Table of minimum direct gaps for crystals that contain oxygen

For 11 crystals that contain oxygen, we calculated the minimum direct gaps with MGGAC in VASP, and the results are listed in the table. Keep in mind that the structures were not relaxed with the same method: the relaxation was done with PBEsol. Unlike the other columns, the mean atomic mass needs no calculation, since the formula alone fixes it.

<table>
<tr><th>crystal</th><th>structure</th><th>mean atomic mass (u)</th><th>minimum direct gap (eV)</th></tr>
<tr><td>CaTiO3</td><td>Amm2</td><td>27.2</td><td>3.60</td></tr>
<tr><td>LaCu2BiSe2O2</td><td>P4mm</td><td>83.1</td><td>0.93</td></tr>
<tr><td>ZrWMoO8</td><td>Cm</td><td>45.4</td><td>3.45</td></tr>
<tr><td>SiO2</td><td>P3_221</td><td>20.0</td><td>7.28</td></tr>
<tr><td>SiO2</td><td>P4_12_12</td><td>20.0</td><td>6.77</td></tr>
<tr><td>ZrHfMo4O16</td><td>C2/m</td><td>41.3</td><td>3.44</td></tr>
<tr><td>SrTiO3</td><td>Amm2</td><td>36.7</td><td>3.05</td></tr>
<tr><td>SiO2</td><td>I-42d</td><td>20.0</td><td>7.00</td></tr>
<tr><td>SiO2</td><td>fluorite</td><td>20.0</td><td>3.04</td></tr>
<tr><td>PbTiO3</td><td>Amm2</td><td>60.6</td><td>2.56</td></tr>
<tr><td>BaTiO3</td><td>Amm2</td><td>46.6</td><td>3.16</td></tr>
</table>

In most cases, going to a crystal with a higher mean atomic mass brings a smaller minimum direct gap. ZrWMoO8 and SiO2 (fluorite) run against this: ZrWMoO8 has the higher mean atomic mass (45.4 u against 20.0 u), yet its minimum direct gap is larger (3.45 eV against 3.04 eV). It helps to group the crystals. Those that contain silicon, 4 in all, have a mean minimum direct gap of 6.02 eV, while the others come to 2.88 eV.